Films with (11-20) faces that contain phosphorus: surface energy and mean nearest-neighbour distance

The table below gives the surface energy and mean nearest-neighbour distance of 8 films with (11-20) faces that contain phosphorus. All values were obtained from PET-OMat-S calculations carried out in UPET.

| crystal | crystal structure | film | surface energy (J/m²) | mean nearest-neighbour distance (Å) |
|---|---|---|---|---|
| In2SbP(11-20) | R3m | 8.9 Å | 0.35 | 2.64 |
| InBP2(11-20) | P3m1 | 7.2 Å | 0.08 | 2.11 |
| Al2SbP(11-20) | P3m1 | 18.4 Å | 0.41 | 2.45 |
| Ga3As2P(11-20) | P3m1 | 7.9 Å | 0.58 | 2.42 |
| GaInSbP(11-20) | R3m | 4.3 Å | 0.23 | 2.47 |
| BaZrPI(11-20) | R3m | 4.1 Å | 0.50 | 2.77 |
| ScAlP2(11-20) | P3m1 | 8.0 Å | 0.71 | 2.39 |
| GaIn4As3P2(11-20) | R3m | 4.2 Å | 0.38 | 2.52 |

At 0.71 J/m², the surface energy of ScAlP2(11-20) is the highest in the set. The lowest value, 0.08 J/m², belongs to InBP2(11-20). For the crystals in the table, the mean nearest-neighbour distance and the surface energy appear to be unrelated.